# Formation energy, density, band gap and mean nearest-neighbour distance of crystals of space group P2_1/c

We tabulate the formation energy, density, band gap and mean nearest-neighbour distance for 9 crystals of space group P2_1/c. Every entry was calculated. The method is LDA, and the program is SIESTA.

| crystal | formation energy (eV/atom) | density (g/cm³) | band gap (eV) | mean nearest-neighbour distance (Å) |
|---|---|---|---|---|
| HfO2 | -4.03 | 10.6 | 3.9 | 2.0520 |
| ZnCdSe2O6 | -1.27 | 6.1 | 3.2 | 1.8623 |
| Sn3O4 | -1.72 | 6.3 | 1.8 | 2.0850 |
| CoSb2 | -0.15 | 8.6 | 0.0 | 2.4968 |
| ZnNiS4 | -0.58 | 4.6 | 0.0 | 2.1785 |
| MnRhS4 | -0.93 | 5.8 | 0.0 | 2.2245 |
| HfNbO4 | -3.43 | 7.9 | 0.0 | 2.0275 |
| IrRuSe4 | -0.34 | 9.5 | 0.0 | 2.4544 |
| PdPtTe4 | -0.25 | 9.4 | 0.0 | 2.7117 |

Of all crystals here, PdPtTe4 has the largest mean nearest-neighbour distance. Its value is 2.7117 Å. The smallest mean nearest-neighbour distance is that of ZnCdSe2O6, at 1.8623 Å. Crystals with a higher formation energy mostly have a larger mean nearest-neighbour distance as well. This is a tendency, not a strict rule. Compare ZnCdSe2O6 with HfO2. The formation energy is higher for ZnCdSe2O6, at -1.27 eV/atom against -4.03 eV/atom. The mean nearest-neighbour distance of ZnCdSe2O6, 1.8623 Å, is nevertheless smaller than that of HfO2, 2.0520 Å.